Below are 11 crystals of space group P4mm that contain oxygen. We calculated their density and band gap with PBEsol, using GPAW 26.7.0. The mean atomic mass is not a calculated result. It follows from the formula.

```
crystal	density (g/cm³)	band gap (eV)	mean atomic mass (u)
KTiO3	3.05	0.000	27
Cr3MoO12	3.33	0.000	28
Ca2TiSnO6	4.57	2.044	34
Li2TaNbO6	5.16	1.777	38
Na2TaNbO6	5.60	1.701	42
K2TaNbO6	5.84	1.581	45
CoSbO3	6.95	0.000	46
Ba2HfTiO6	7.25	2.441	60
NaPb2BiO6	7.82	0.346	74
ZrSnPb2O6	8.56	2.270	72
CuBiO2	9.02	0.000	76
```

KTiO3 has the lowest density of all entries. CuBiO2 has the highest density. Crystals with a higher density tend to have a higher mean atomic mass as well. Not all crystals follow it. ZrSnPb2O6 has a higher density than NaPb2BiO6, 8.56 g/cm³ versus 7.82 g/cm³. Its mean atomic mass, however, is lower: 72 u versus 74 u. Why is NaPb2BiO6 less dense than ZrSnPb2O6? Its atoms are heavier, but they take up more room: 15.8 Å³ against 14.0 Å³. Density is mean atomic mass divided by volume per atom. So the larger volume explains it. In the series Li2TaNbO6 5.16 g/cm³, Na2TaNbO6 5.60 g/cm³, K2TaNbO6 5.84 g/cm³, one element is replaced by the next one down its group. Each time, the density increases.